# Volume per atom, density, minimum direct gap and formation energy for a set of crystals of two elements

For each of 12 crystals of two elements, the table gives volume per atom, density, minimum direct gap and formation energy. Values are results of PBE+D3(BJ) calculations carried out with VASP 6.6.1.

```
crystal  structure  volume per atom (Å³)  density (g/cm³)  minimum direct gap (eV)  formation energy (eV/atom)
GeC       P6_3/mmc                  17.6             3.99                      1.3                        0.85
WS3         P4/mbm                  34.1             3.41                      1.1                       −0.20
Sb2Se3        Pnnm                  25.9             6.17                      0.3                       −0.23
HgO           Pnma                  16.9            10.62                      1.5                       −0.33
Mg3As2       Pn-3m                  23.0             3.22                      0.9                       −0.43
SiS2          Ibam                  23.7             2.15                      3.0                       −0.74
SiS2        P2_1/c                  22.3             2.29                      3.1                       −0.75
MgTe     rock salt                  25.3             4.98                      2.4                       −0.84
PbI2        P6_3mc                  41.9             6.09                      2.2                       −0.93
Sc2Te3        R-3m                  28.4             5.52                      1.0                       −1.18
TiBr4         C2/c                  29.0             4.20                      1.8                       −1.40
ZrS2      P4_2/nmc                  20.1             4.27                      0.9                       −1.49
```

The volume per atom ranges from 16.9 Å³ for HgO to 41.9 Å³ for PbI2. Within this set, the formation energy does not follow the volume per atom in any evident way.